# Lattice parameter b and lattice parameter a of crystals of space group Imm2 that contain phosphorus, calculated values

Here are the calculated lattice parameter b and lattice parameter a for 6 crystals of space group Imm2 that contain phosphorus, obtained with HSE06 in VASP.

| crystal | b (Å) | a (Å) |
|---|---|---|
| AlGa2As2P | 11.8902 | 3.963 |
| Al2GaP3 | 11.5999 | 3.865 |
| In2BP3 | 11.4679 | 3.757 |
| Ga2BAs2P | 11.2407 | 3.688 |
| Ga2BP3 | 10.8835 | 3.598 |
| Al2BP3 | 10.9418 | 3.590 |

As a tendency, a larger lattice parameter a goes with a larger lattice parameter b. Not every pair follows the tendency. Ga2BP3 has a larger lattice parameter a than Al2BP3 (3.598 Å against 3.590 Å), yet its lattice parameter b of 10.8835 Å is smaller than the 10.9418 Å of Al2BP3. The lattice parameter a ranges from 3.590 Å for Al2BP3 to 3.963 Å for AlGa2As2P.